## Calculated mean nearest-neighbour distance and formation energy of crystals that contain germanium

We calculated the mean nearest-neighbour distance and formation energy of 10 crystals that contain germanium with MACE-MPA-0, using MACE, and list them in the following table.

| crystal | structure | mean nearest-neighbour distance (Å) | formation energy (eV/atom) |
|---|---|---|---|
| Cu2GeS3 | Cm | 2.245 | -0.269 |
| Si5Ge | P2/m | 2.372 | 0.005 |
| ZrGe3O8 | C222 | 1.931 | -2.112 |
| Ge2SnS3 | P4/mmm | 2.719 | -0.248 |
| YMn6Ge5Sn | P-6m2 | 2.593 | -0.310 |
| GePb2C | R3m | 2.428 | 0.929 |
| HfIn2GeO7 | Cm | 1.906 | -2.240 |
| La2TiGeO7 | Cmc2_1 | 1.957 | -3.093 |
| SiGeO4 | C2 | 1.658 | -2.386 |
| SiGe2Sn3O12 | P2 | 1.781 | -1.832 |

In most cases, the higher the formation energy, the larger the mean nearest-neighbour distance. Exceptions exist. One is SiGe2Sn3O12, whose formation energy of -1.832 eV/atom is higher than the -3.093 eV/atom of La2TiGeO7, while its mean nearest-neighbour distance of 1.781 Å is smaller than the 1.957 Å of La2TiGeO7. The comparison of Si5Ge with YMn6Ge5Sn also runs against the tendency. Si5Ge has a higher formation energy, 0.005 eV/atom compared with -0.310 eV/atom, while its mean nearest-neighbour distance, 2.372 Å, is smaller than that of YMn6Ge5Sn, 2.593 Å. The formation energy is highest for GePb2C, at 0.929 eV/atom, and lowest for La2TiGeO7, at -3.093 eV/atom.